In the following table, 6 crystals of space group P-3m1 are compared by their formation energy, volume per atom and Poisson's ratio. These values come from calculations with LDA in CP2K 2026.2.

| crystal | formation energy (eV/atom) | volume per atom (Å³) | Poisson's ratio |
|---|---|---|---|
| Sc2AlN3 | -2.10 | 9.949 | 0.216 |
| GeSeS | -0.25 | 20.111 | 0.284 |
| In2Se2S | -0.53 | 23.777 | 0.321 |
| Pb6SeS5 | -0.60 | 24.888 | 0.262 |
| Al2Ge2Te5 | -0.24 | 25.986 | 0.286 |
| GeSnTe4 | -0.05 | 28.296 | 0.392 |

Among these crystals, the Poisson's ratio is highest for GeSnTe4 (0.392) and lowest for Sc2AlN3 (0.216). Crystals with a higher formation energy mostly have a higher Poisson's ratio as well, although this is a tendency and not a strict rule. GeSeS departs from this tendency: its formation energy is higher than that of In2Se2S (-0.25 eV/atom against -0.53 eV/atom), yet its Poisson's ratio is lower (0.284 against 0.321). If the table is split, the 3 crystals that contain germanium give a mean Poisson's ratio of 0.321, and the remaining crystals give 0.266.